For 16 crystals that contain selenium, the table gives the density and mean nearest-neighbour distance as calculated with PBE+D3(BJ). The calculations were run in VASP. Unlike the other columns, the mean atomic mass was not calculated but taken from the formula.

| crystal | structure | mean atomic mass (u) | density (g/cm³) | mean nearest-neighbour distance (Å) |
|---|---|---|---|---|
| V2Mo2SeS7 | Pm | 50 | 4.819 | 2.3789 |
| AlAgSeO | Pmm2 | 57 | 4.004 | 2.1683 |
| TiSn2Se3S3 | R3 | 69 | 4.946 | 2.5290 |
| Zr4Te2Se3S3 | Pm | 79 | 5.364 | 2.6332 |
| GaIn3Se2S2 | R3m | 80 | 4.989 | 2.5536 |
| NbRe3Se2S6 | P3m1 | 83 | 7.790 | 2.4273 |
| W2SeS3 | P2/m | 90 | 8.332 | 2.4261 |
| ZrSnTeSe3 | P2_1/m | 96 | 5.968 | 2.7159 |
| ZrHfTe2SeS | Pm | 106 | 6.811 | 2.6893 |
| Ta2WMoSe8 | P3m1 | 106 | 8.556 | 2.5636 |
| ZrPt3Se8 | P2/m | 109 | 8.471 | 2.5513 |
| Bi4Se3S3 | C2/m | 117 | 7.225 | 2.8127 |
| W2TeSe3 | C2/m | 122 | 9.655 | 2.5659 |
| Bi4TeSe3S2 | Cm | 126 | 7.416 | 2.8658 |
| BiSbTe2Se | R3m | 133 | 7.192 | 3.0176 |
| Bi8TeSe5 | P2/m | 157 | 8.539 | 2.9731 |

BiSbTe2Se has the largest mean nearest-neighbour distance in the table, 3.0176 Å, and AlAgSeO the smallest, 2.1683 Å. On the whole, the mean nearest-neighbour distance tends to be larger where the mean atomic mass is higher. ZrPt3Se8 and Zr4Te2Se3S3 go against this. The mean atomic mass of ZrPt3Se8 is higher (109 u against 79 u), but its mean nearest-neighbour distance is smaller than that of Zr4Te2Se3S3 (2.5513 Å against 2.6332 Å).